Calculated volume per atom, elastic constant C12 and Young's modulus of crystals that contain germanium

For 7 crystals that contain germanium, the table gives the volume per atom, elastic constant C12 and Young's modulus. These are calculated values, obtained with MACE-MPA-0 in MACE 0.3.16. Unlike the other columns, the mean atomic mass is taken from the formula rather than calculated.

\begin{tabular}{lrrrrr}
\hline
crystal & structure & volume per atom (Å³) & C12 (GPa) & Young's modulus (GPa) & mean atomic mass (u) \\
\hline
CdGeN2 & P3m1 & 14.00 & 75 & 105.7 & 53.26 \\
HfNbGe2O8 & P422 & 10.26 & 214 & 204.4 & 45.39 \\
LaMn2Ge2C & P4/mmm & 15.21 & 77 & 143.1 & 67.68 \\
Si3GeC & R3m & 16.70 & 58 & 104.7 & 33.78 \\
Ge4SnPb3 & P-43m & 31.27 & 27 & 33.7 & 128.85 \\
Pd3Ir3Si2Ge & P-6 & 14.50 & 185 & 184.9 & 113.86 \\
ZrCo6Si3Ge3 & P-6m2 & 12.76 & 118 & 255.6 & 57.46 \\
\hline
\end{tabular}

There is a tendency for the Young's modulus and the elastic constant C12 to rise together, so a higher Young's modulus usually comes with a higher elastic constant C12. One exception is ZrCo6Si3Ge3, with a Young's modulus of 255.6 GPa and an elastic constant C12 of 118 GPa, compared with HfNbGe2O8, with a Young's modulus of 204.4 GPa and an elastic constant C12 of 214 GPa. Its Young's modulus is higher, but its elastic constant C12 is lower. Of all the crystals listed, HfNbGe2O8 has the highest elastic constant C12 (214 GPa) and Ge4SnPb3 the lowest (27 GPa).